Below are the minimum direct gaps of 13 crystals that contain fluorine. They were calculated with G0W0@PBE. The program was VASP. The structures used here were not relaxed with the same method. Their relaxation had been done with PBEsol. The column for mean atomic mass needs no calculation. It is taken from the chemical formula.

| crystal | structure | minimum direct gap (eV) | mean atomic mass (u) |
|---|---|---|---|
| HgF2 | fluorite | 2.680 | 79.5 |
| Na2YTe2F | Cmmm | 2.324 | 68.2 |
| CaPbF4 | R-3m | 7.365 | 53.9 |
| RbF | rock salt | 9.111 | 52.2 |
| SrZnNF | P4/nmm | 2.342 | 46.5 |
| KAuF6 | R-3m | 5.908 | 43.8 |
| ZrNF | half-Heusler | 5.018 | 41.4 |
| AgHF2 | R-3m | 4.551 | 36.7 |
| SrHF | half-Heusler | 7.579 | 35.9 |
| KF | rock salt | 9.816 | 29.0 |
| AlF3 | R-3c | 12.536 | 21.0 |
| NaHF2 | R-3m | 11.490 | 15.5 |
| LiHF2 | R-3m | 12.724 | 11.5 |

Among these crystals, the minimum direct gap is largest for LiHF2 (12.724 eV). It is smallest for Na2YTe2F (2.324 eV). In most cases, the crystal with the larger minimum direct gap has the lower mean atomic mass. RbF and AgHF2 go against this tendency. The minimum direct gap of RbF is larger, at 9.111 eV against 4.551 eV. Yet its mean atomic mass is higher, at 52.2 u against 36.7 u.